# Calculated minimum optical phonon frequency, maximum zone-centre phonon frequency without LO shift and mean nearest-neighbour distance of crystals that contain barium

Listed: minimum optical phonon frequency, maximum zone-centre phonon frequency without LO shift and mean nearest-neighbour distance of 12 crystals that contain barium, computed with rigid-ion Morse in LAMMPS.

| crystal | structure | min. optical phonon at Γ (cm⁻¹) | max. phonon at Γ, no LO shift (cm⁻¹) | mean nearest-neighbour distance (Å) |
|---|---|---|---|---|
| Ba2SrSn3O9 | P4/mmm | 81.6 | 735.8 | 2.2171 |
| Ba3ZrSn2O9 | P4/mmm | 81.5 | 863.4 | 2.2382 |
| BaCaSn2O6 | Pmm2 | -63.4 | 799.4 | 2.1841 |
| Ba2CaSn3O9 | P4/mmm | -47.9 | 798.4 | 2.2026 |
| BaSr2MgSi2O8 | P-3m1 | -25.7 | 934.7 | 1.8409 |
| Ba2SrTi3O9 | P-3m1 | 119.7 | 759.9 | 2.1492 |
| Ba4CaO5 | I4/m | -83.3 | 413.0 | 2.5505 |
| BaSrO2 | R-3m | 105.2 | 436.9 | 2.6304 |
| BaZrAl2O6 | Imm2 | -178.7 | 857.6 | 1.9818 |
| BaTiAl2O6 | P2_1/m | -96.7 | 843.6 | 1.8222 |
| BaAl2SnO6 | I-42m | -154.1 | 816.4 | 2.0176 |
| Ba4TiSnO8 | C2/m | 90.7 | 700.1 | 2.2073 |

At 2.6304 Å, the mean nearest-neighbour distance of BaSrO2 is the largest in the table. The smallest is that of BaTiAl2O6, at 1.8222 Å. A larger mean nearest-neighbour distance mostly goes with a lower maximum zone-centre phonon frequency without LO shift here. Compare Ba3ZrSn2O9 (mean nearest-neighbour distance 2.2382 Å, maximum zone-centre phonon frequency without LO shift 863.4 cm⁻¹) with Ba2SrTi3O9 (mean nearest-neighbour distance 2.1492 Å, maximum zone-centre phonon frequency without LO shift 759.9 cm⁻¹). Ba3ZrSn2O9 has the larger mean nearest-neighbour distance, yet the higher maximum zone-centre phonon frequency without LO shift.

Any frequency given as negative is imaginary. The presence of such a mode indicates that the structure is unstable in this form. These calculations do not establish that every crystal listed can be made. Some of them exist only on paper.